Listed here are 10 crystals that contain tellurium with their band gap, mean nearest-neighbour distance and density. The values were calculated with PBEsol, using Quantum ESPRESSO. Unlike the other columns, the mean atomic mass comes from the formula rather than from the calculations.

| crystal | structure | band gap (eV) | mean atomic mass (u) | mean nearest-neighbour distance (Å) | density (g/cm³) |
|---|---|---|---|---|---|
| Sr4Te3S | Pm-3m | 1.7 | 95.67 | 3.2368 | 4.68 |
| Sr2TeS | R-3m | 1.4 | 83.72 | 3.0942 | 4.48 |
| Zn3CdTe4 | P3m1 | 0.9 | 102.37 | 2.6511 | 5.77 |
| HgPbTe2 | P6_3mc | 0.3 | 165.75 | 2.8906 | 6.91 |
| Ge4SnTe5 | Cm | 0.2 | 104.72 | 2.8574 | 6.42 |
| Sc6RhTe2 | P-62m | 0.0 | 69.76 | 2.8405 | 5.45 |
| Hg3Te2S | P-3m1 | 0.0 | 148.17 | 2.8799 | 9.92 |
| W2TeO9 | P4/mmm | 0.0 | 53.27 | 1.8944 | 6.48 |
| Cr5Te3S5 | Cm | 0.0 | 61.78 | 2.4475 | 5.47 |
| Zn5HgTe4Se2 | P3m1 | 0.0 | 99.65 | 2.5565 | 6.12 |

On the whole, the mean nearest-neighbour distance is larger where the band gap is larger. The tendency does not hold for Zn3CdTe4 and Hg3Te2S. With a band gap of 0.9 eV, Zn3CdTe4 exceeds Hg3Te2S (0.0 eV), while its mean nearest-neighbour distance of 2.6511 Å is smaller than the 2.8799 Å of Hg3Te2S.

Measured band gaps are usually larger than those obtained with PBEsol.